### Crystals of space group I-4 compared by band gaps

None of the numbers in this table were measured. They are the band gaps of 9 crystals of space group I-4, computed with r2SCAN+rVV10 in VASP. The atomic positions and cell shapes come from an earlier relaxation with r2SCAN, a different method from the one used for the values themselves. Only the mean atomic mass does not come from the calculations, since it is determined by the formula.

| crystal | mean atomic mass (u) | band gap (eV) |
|---|---|---|
| ZnGaInTe4 | 108.6 | 1.373 |
| ZnAg2SnS4 | 66.0 | 0.916 |
| ZnAlGaS4 | 41.5 | 3.479 |
| MgHg4S5 | 98.7 | 0.523 |
| Al2CuAuS4 | 55.3 | 1.669 |
| HfSi2SnO8 | 40.1 | 3.765 |
| SiGeSn2O8 | 38.8 | 2.321 |
| Hf2SiGeO8 | 48.8 | 5.228 |
| MgSi2GeN4 | 26.1 | 0.000 |

No crystal here exceeds Hf2SiGeO8 in band gap, which reaches 5.228 eV, and none falls below MgSi2GeN4, at 0.000 eV. The mean atomic mass does not appear to follow the band gap in any clear way for this set of crystals. If we separate the 3 crystals that contain oxygen from the rest, the mean band gap comes to 3.771 eV for that group and 1.327 eV for the others. These results say nothing about whether each crystal can be made in practice, and some of the crystals exist only as calculated structures.